Calculations with r2SCAN in the unnamed plane-wave code gave the volume per atom and maximum zone-centre phonon frequency without LO shift of 7 crystals of space group P6_3mc that contain carbon, which are collected in the table below.

| crystal | volume per atom (Å³) | max. phonon at Γ, no LO shift (cm⁻¹) |
|---|---|---|
| CuSeCN | 19.54 | 2194 |
| SnC | 16.07 | 662 |
| YInCO | 15.68 | 578 |
| TiAlWC | 13.30 | 685 |
| NbSiC2 | 12.33 | 715 |
| WSiC2 | 11.64 | 786 |
| MoSiC2 | 11.62 | 780 |

Across these crystals, the maximum zone-centre phonon frequency without LO shift varied without any evident pattern with respect to the volume per atom.